This table holds calculated values for 8 crystals of space group R-3m. It gives their minimum direct gap, effective electron mass and volume per atom. PBEsol in SIESTA was used. The mean atomic mass comes from the formula, not from the calculations.

| crystal | minimum direct gap (eV) | mean atomic mass (u) | electron mass (mₑ) | volume per atom (Å³) |
|---|---|---|---|---|
| Ba2NCl | 1.1 | 81.0 | 0.580 | 27.0 |
| Ba2AsCl | 1.4 | 96.3 | 0.403 | 35.4 |
| ScAgO2 | 2.8 | 46.2 | 0.573 | 13.6 |
| Ba2PCl | 1.3 | 85.3 | 0.438 | 34.3 |
| Ba2PI | 1.4 | 108.1 | 0.463 | 38.9 |
| ZnSiN2 | 3.0 | 30.4 | 0.447 | 8.5 |
| NaTaN2 | 1.9 | 58.0 | 0.602 | 11.9 |
| CuScO2 | 2.3 | 35.1 | 0.669 | 12.6 |

The largest value of the minimum direct gap is 3.0 eV, for ZnSiN2. The smallest is 1.1 eV, for Ba2NCl. The minimum direct gap and the mean atomic mass tend to move in opposite directions. A larger minimum direct gap mostly goes with a lower mean atomic mass. One exception is Ba2PI. It has a larger minimum direct gap than Ba2NCl (1.4 eV against 1.1 eV), but a higher mean atomic mass (108.1 u against 81.0 u). The mean minimum direct gap is 1.3 eV for the crystals that contain barium. There are 4 of them. The mean for all other crystals is 2.5 eV. Consider Ba2NCl 1.1 eV, Ba2PCl 1.3 eV, Ba2AsCl 1.4 eV. One element goes down a group from each crystal to the next. The minimum direct gap rises every time.